## Table of effective hole mass, band gap and effective electron mass for crystals of space group P3m1 that contain nitrogen

This page collects the calculated effective hole mass, band gap and effective electron mass of 9 crystals of space group P3m1 that contain nitrogen, obtained with LDA in GPAW 26.7.0. The structures were relaxed beforehand with PBE, a different method. The mean atomic mass is not a calculated result but follows from the formula.

```json
[
  {"crystal": "ScInN2", "hole mass (mₑ)": 0.60, "band gap (eV)": 0.82, "electron mass (mₑ)": 0.21, "mean atomic mass (u)": 47},
  {"crystal": "YGa5N6", "hole mass (mₑ)": 0.62, "band gap (eV)": 1.59, "electron mass (mₑ)": 0.17, "mean atomic mass (u)": 43},
  {"crystal": "ScGa5N6", "hole mass (mₑ)": 0.54, "band gap (eV)": 1.98, "electron mass (mₑ)": 0.20, "mean atomic mass (u)": 40},
  {"crystal": "AlGa2N3", "hole mass (mₑ)": 0.45, "band gap (eV)": 2.32, "electron mass (mₑ)": 0.20, "mean atomic mass (u)": 35},
  {"crystal": "ScAlGa2N4", "hole mass (mₑ)": 0.58, "band gap (eV)": 2.43, "electron mass (mₑ)": 0.24, "mean atomic mass (u)": 33},
  {"crystal": "GaAlN2", "hole mass (mₑ)": 0.67, "band gap (eV)": 2.77, "electron mass (mₑ)": 0.23, "mean atomic mass (u)": 31},
  {"crystal": "Ga2InB3N6", "hole mass (mₑ)": 1.01, "band gap (eV)": 0.65, "electron mass (mₑ)": 0.50, "mean atomic mass (u)": 31},
  {"crystal": "ScAlGaN3", "hole mass (mₑ)": 0.67, "band gap (eV)": 1.24, "electron mass (mₑ)": 0.46, "mean atomic mass (u)": 31},
  {"crystal": "B2PN", "hole mass (mₑ)": 0.33, "band gap (eV)": 0.33, "electron mass (mₑ)": 0.41, "mean atomic mass (u)": 17}
]
```

Of all entries, Ga2InB3N6 has the largest effective electron mass (0.50 mₑ) and YGa5N6 the smallest effective electron mass (0.17 mₑ). In most cases, a crystal with a larger effective electron mass has a lower mean atomic mass. Ga2InB3N6 and B2PN are an exception. With 0.50 mₑ against 0.41 mₑ, Ga2InB3N6 has the larger effective electron mass, yet its mean atomic mass of 31 u is higher than the 17 u of B2PN. LDA tends to give band gaps below the measured values.